The table lists distance to the site's neighbours and substitution energy for 14 tin-doped crystals. All values were obtained from PET-OMat-S calculations in UPET.

```
crystal     crystal structure                      defect  mean distance to neighbours (Å)  substitution energy (eV)
MgCuBi           half-Heusler  Sn-doped, cell of 24 atoms                            2.690                      -0.3
GaIn2As3                 P3m1  Sn-doped, cell of 24 atoms                            2.672                       0.4
ScAl2InN4                 I-4  Sn-doped, cell of 32 atoms                            2.120                       0.4
Al3GaInAs5                R3m  Sn-doped, cell of 40 atoms                            2.632                       0.4
Al2SbAs                 P-4m2  Sn-doped, cell of 32 atoms                            2.630                       1.1
Al2AsP                    R3m  Sn-doped, cell of 32 atoms                            2.593                       1.3
Ga2AsP                   P3m1  Sn-doped, cell of 36 atoms                            2.575                       1.6
Si3GeC2                    Pm  Sn-doped, cell of 24 atoms                            2.446                       1.7
AlInS3                    R-3  Sn-doped, cell of 30 atoms                            2.602                       2.1
Hf3TiN2                    Cc  Sn-doped, cell of 36 atoms                            2.529                       2.9
ScAl3N4                  Pmm2  Sn-doped, cell of 32 atoms                            2.076                       3.4
AlGaO3                    R-3  Sn-doped, cell of 40 atoms                            2.078                       5.4
Zr2Hf3N5                 R-3m  Sn-doped, cell of 30 atoms                            2.452                       6.1
MgTa2O6              P4_2/mnm  Sn-doped, cell of 36 atoms                            2.078                       6.1
```

- On average, substitution energy is 1.0 eV for the 5 crystals that contain arsenic and 3.1 eV for the rest.
- Where the substitution energy is higher, the distance to the site's neighbours is usually smaller.
- Compared with Sn-doped ScAl2InN4, Sn-doped AlInS3 has a higher substitution energy (2.1 eV versus 0.4 eV) and yet a larger distance to the site's neighbours (2.602 Å versus 2.120 Å).

All defects are neutral, and their energies refer to atoms exchanged with the pure elements.